### Computed lattice parameter a, density and formation energy across crystals of space group P3m1 that contain nitrogen

This table brings together the lattice parameter a, density and formation energy of 7 crystals of space group P3m1 that contain nitrogen. The numbers come from calculations with PBE in VASP.

```
crystal,a (Å),density (g/cm³),formation energy (eV/atom)
Al2GaSbN4,3.214,4.9,-0.51
YGaN2,3.561,5.1,-0.83
Ga4In2As3N3,3.142,6.1,-0.03
Zr4Ta2CN5,3.135,9.2,-1.08
Li3Ag3AsN,4.292,5.9,0.05
Al6Sb4AsN,4.165,4.0,-0.09
TiW4CN4,2.890,13.7,-0.36
```

Sorting the table by density shows that the lattice parameter a mostly goes the other way, so a higher density tends to go with a smaller lattice parameter a. Compare Li3Ag3AsN with Al2GaSbN4: the density is higher for Li3Ag3AsN (5.9 g/cm³ against 4.9 g/cm³), while the lattice parameter a is larger (4.292 Å against 3.214 Å). Li3Ag3AsN stands out with the largest lattice parameter a in the table (4.292 Å), and TiW4CN4 has the smallest lattice parameter a (2.890 Å). Splitting the table helps here: crystals that contain arsenic (3 of them) average 3.866 Å in lattice parameter a, the remaining ones 3.200 Å. Volumes from PBE tend to be a little larger than measured ones, which makes the densities slightly too low.